### The net spin moments per atom of crystals of space group P-6m2

I ran PBEsol calculations in GPAW 26.7.0 for 7 crystals of space group P-6m2, and the table gives the net spin moments per atom that came out of them. For the structures themselves I relied on a prior relaxation with PBE+D3(BJ). Unlike the other columns, the mean atomic mass follows from the formula alone.

| crystal | net moment per atom (μB) | mean atomic mass (u) |
|---|---|---|
| VWS4 | 0.08 | 60.5 |
| VNiS4 | 0.05 | 39.6 |
| LiVBrN | 0.10 | 37.9 |
| VBiS4 | 0.12 | 64.7 |
| NbReMo2S8 | 0.03 | 60.6 |
| VMoS4 | 0.08 | 45.9 |
| VCrS4 | 0.04 | 38.5 |

Knowing the mean atomic mass of a crystal in this table tells me little about its net spin moment per atom. Of all the crystals here, VBiS4 has the largest net spin moment per atom (0.12 μB), while NbReMo2S8 has the smallest (0.03 μB). I find almost the same mean atomic mass for VWS4 and NbReMo2S8, 60.5 u against 60.6 u, while the net spin moment per atom differs clearly: 0.08 μB against 0.03 μB.